## Calculated defect formation energy and density of states near the Fermi level for point defects in crystals that contain niobium

The table covers 17 point defects in crystals that contain niobium. For each one it lists the defect formation energy and density of states near the Fermi level, as calculated in VASP with r2SCAN.

```
crystal    crystal structure                                                     defect  defect formation energy (eV)  DOS within 0.4 eV of the Fermi level (states/eV per atom)
Nb3Ga2                P4/mbm                 Nb vacancy (4-fold site), cell of 29 atoms                          2.98                                                       0.48
Nb3MoCN2                I4mm                 Nb vacancy (5-fold site), cell of 34 atoms                          2.44                                                       0.49
HfNbCN                   R3m                        Nb-on-Hf antisite, cell of 28 atoms                          1.27                                                       0.31
Ti2NbCN2                Amm2  N-on-C antisite (next to 2 Nb and 4 Ti), cell of 24 atoms                         -1.43                                                       0.39
NbSi2                 P6_422                               Nb vacancy, cell of 26 atoms                          2.64                                                       0.31
Ta2Nb3N5               P-6m2                  N vacancy (site 3 of 3), cell of 39 atoms                          4.99                                                       0.17
TiNbN2              I4_1/amd                        Nb-on-Ti antisite, cell of 32 atoms                          1.65                                                       0.45
Nb3CN2                  Amm2                          N-on-C antisite, cell of 30 atoms                         -2.30                                                       0.36
Nb2W2CN3                  Pm                  N vacancy (site 3 of 3), cell of 23 atoms                          3.37                                                       0.28
TaNb3Al12               P2/m          Ta-on-Al antisite (site 3 of 6), cell of 32 atoms                          1.87                                                       0.25
TiNbCN                   R3m                        Nb-on-Ti antisite, cell of 28 atoms                          1.12                                                       0.33
NbPS                    Immm                           P interstitial, cell of 31 atoms                          3.75                                                       0.41
NbGe3                  Pm-3n                               Nb vacancy, cell of 31 atoms                          0.72                                                       0.79
Nb2CN                   Imm2                                N vacancy, cell of 31 atoms                          3.70                                                       0.47
Nb2MoN3                 Cmcm                               Nb vacancy, cell of 35 atoms                          0.60                                                       0.21
NbC                rock salt                               Nb vacancy, cell of 53 atoms                          4.09                                                       0.31
NbWC2                  P-6m2                         W-on-Nb antisite, cell of 32 atoms                          1.64                                                       0.35
```

If you look for a link between defect formation energy and density of states near the Fermi level in these data, you will not find a clear one. The highest density of states near the Fermi level in the table belongs to the Nb vacancy in NbGe3, at 0.79 states/eV per atom, and the lowest to the N vacancy in Ta2Nb3N5, at 0.17 states/eV per atom.